### Density, formation energy and volume per atom across crystals that contain rhenium

For 9 crystals that contain rhenium, PBE calculations in CP2K 2026.2 yield the density, formation energy and volume per atom shown in the table.

<table>
<tr><th>crystal</th><th>structure</th><th>density (g/cm³)</th><th>formation energy (eV/atom)</th><th>volume per atom (Å³)</th></tr>
<tr><td>LiRePb2O6</td><td>Fm-3m</td><td>9.04</td><td>−1.56</td><td>12.93</td></tr>
<tr><td>Re6SiGeC2</td><td>P4/mmm</td><td>15.42</td><td>0.50</td><td>13.38</td></tr>
<tr><td>Re3MoO12</td><td>P4/mmm</td><td>6.52</td><td>−1.77</td><td>13.47</td></tr>
<tr><td>ReMoO6</td><td>P4/mmm</td><td>5.74</td><td>−1.79</td><td>13.66</td></tr>
<tr><td>ReWMoO9</td><td>P2/m</td><td>5.62</td><td>−1.91</td><td>15.01</td></tr>
<tr><td>ReGe2</td><td>I4/mmm</td><td>11.95</td><td>0.26</td><td>15.36</td></tr>
<tr><td>AgRe</td><td>CsCl type</td><td>15.41</td><td>1.26</td><td>15.84</td></tr>
<tr><td>Y2Re4Si2BC</td><td>C2/m</td><td>10.43</td><td>−0.47</td><td>15.95</td></tr>
<tr><td>TiReSnTe6</td><td>Cm</td><td>6.78</td><td>−0.20</td><td>30.42</td></tr>
</table>

Crystals with a higher density mostly have a higher formation energy as well. Compare LiRePb2O6 and TiReSnTe6. The density of LiRePb2O6 is higher, 9.04 g/cm³ against 6.78 g/cm³, yet its formation energy of −1.56 eV/atom is lower than the −0.20 eV/atom of TiReSnTe6. AgRe tops the table in formation energy with 1.26 eV/atom. ReWMoO9 sits at the bottom with −1.91 eV/atom.